The table lists the band gaps of 10 crystals of space group P3m1, as calculated with HSE06 in PySCF. The geometries used here come from a relaxation carried out beforehand with PBE. The column of mean atomic mass requires no calculation, as it is determined by the formula.

```
crystal    mean atomic mass (u)  band gap (eV)
Al3As2P                    43.6            2.2
Al2InAs3                   65.6            1.3
Ga3As2P                    65.0            1.2
Zn2TeSe                    84.3            1.1
Al2SbAs                    62.7            0.8
Cd4Te2SeS                 102.0            0.7
In3As2P                    87.5            0.2
In3SbP2                    88.0            0.0
In2BSb2As                  93.1            0.0
In2SbAs                   106.6            0.0
```

For Al3As2P 2.2 eV, Ga3As2P 1.2 eV, In3As2P 0.2 eV, where one element is replaced by the next one down its group, the band gap decreases at each step. The band gap broadly runs against the mean atomic mass: where the mean atomic mass is higher, the band gap is mostly smaller. An exception is found in Al2InAs3 and Al2SbAs: although the mean atomic mass of Al2InAs3 is higher (65.6 u against 62.7 u), its band gap is larger than that of Al2SbAs (1.3 eV against 0.8 eV). The tendency is also not followed by Cd4Te2SeS relative to In3SbP2. At 102.0 u, the mean atomic mass of Cd4Te2SeS is higher than that of In3SbP2 (88.0 u), whereas the band gap of Cd4Te2SeS, at 0.7 eV, is larger than that of In3SbP2, at 0.0 eV. For the 3 crystals that contain aluminium, the band gap averages 1.4 eV. The other crystals average 0.5 eV.